### Exercise: distance to the site's neighbours and change in volume per atom for a set of point defects in crystals that contain gallium

The distance to the site's neighbours and change in volume per atom of 14 point defects in crystals that contain gallium appear in the table that follows. They come from calculations with PBE, carried out in the unnamed code.

```
crystal	crystal structure	defect	mean distance to neighbours (Å)	change in volume (%)
Ga3In2Sb5	C2	Be-doped, cell of 30 atoms	2.487	-2.73
GaBi	P4/nmm	12.5% Cd	3.226	-0.51
GaInAs2	Amm2	Zn-doped, cell of 32 atoms	2.486	-0.43
GaAs	NiAs type	Si-doped, cell of 36 atoms	2.616	-0.41
AlGaBAs3	P3m1	Zn-doped, cell of 54 atoms	2.407	-0.36
GaB5As6	Cm	Ge-doped, cell of 36 atoms	2.101	-0.26
Li2Ga4PtRh	R-3m	14.3% Pd, +2% biaxial strain in the (0001) plane	2.713	0.17
Al2GaN3	Cm	Zn-doped, cell of 36 atoms	2.026	0.33
AlGaO3	R-3	7.14% Zn	2.063	0.77
Ga3InAs4	Amm2	Sn-doped, cell of 32 atoms	2.646	0.94
Ga5As4P	R3m	Hg-doped, cell of 30 atoms	2.592	1.32
GaHg2PtPb2	R-3m	Ag-doped, cell of 24 atoms	3.021	1.50
GaCuSeS	Cc	Cl-doped, +0.75% biaxial strain in the (001) plane, cell of 32 atoms	2.696	2.28
Ga3Pd7	C2/m	14.3% In	2.920	4.16
```

Of all the crystals listed, GaBi with 12.5% Cd has the largest distance to the site's neighbours (3.226 Å) and Zn-doped Al2GaN3 the smallest (2.026 Å). Knowing the distance to the site's neighbours of a crystal in this table tells us little about its change in volume per atom.